### A table of density, minimum optical phonon frequency, elastic constant C44 and elastic constant C11 for crystals of three elements

We calculated the density, minimum optical phonon frequency, elastic constant C44 and elastic constant C11 of 8 crystals of three elements using PET-OMAD-S as implemented in UPET 0.3.1. The table below collects the values.

| crystal | structure | density (g/cm³) | min. optical phonon at Γ (cm⁻¹) | C44 (GPa) | C11 (GPa) |
|---|---|---|---|---|---|
| InBiS3 | R3c | 5.71 | 49.85 | 18 | 88.99 |
| CdSnP2 | R3m | 4.82 | 48.92 | 21 | 96.81 |
| MgGeP2 | I-42d | 3.01 | 96.61 | 41 | 101.36 |
| In3AsP2 | I-4m2 | 5.06 | 55.08 | 39 | 107.57 |
| Mo2Si5C7 | R3m | 4.51 | 62.82 | 67 | 374.99 |
| CaWO3 | cubic perovskite | 7.41 | -89.32 | 10 | 393.29 |
| Ta3Al4C6 | R-3m | 8.30 | 79.69 | 145 | 408.62 |
| HfMoN2 | P-3m1 | 11.71 | 133.70 | 184 | 419.30 |

Among these crystals, HfMoN2 had the highest minimum optical phonon frequency, at 133.70 cm⁻¹, and CaWO3 the lowest, at -89.32 cm⁻¹. Crystals with a higher elastic constant C44 mostly had a higher minimum optical phonon frequency as well. A counterexample came from CdSnP2 and InBiS3: with 21 GPa the elastic constant C44 of CdSnP2 was higher than the 18 GPa of InBiS3, but its minimum optical phonon frequency of 48.92 cm⁻¹ was lower than 49.85 cm⁻¹. In the table of phonon frequencies, a negative value stood for an imaginary frequency, which meant that the structure was not stable in this form.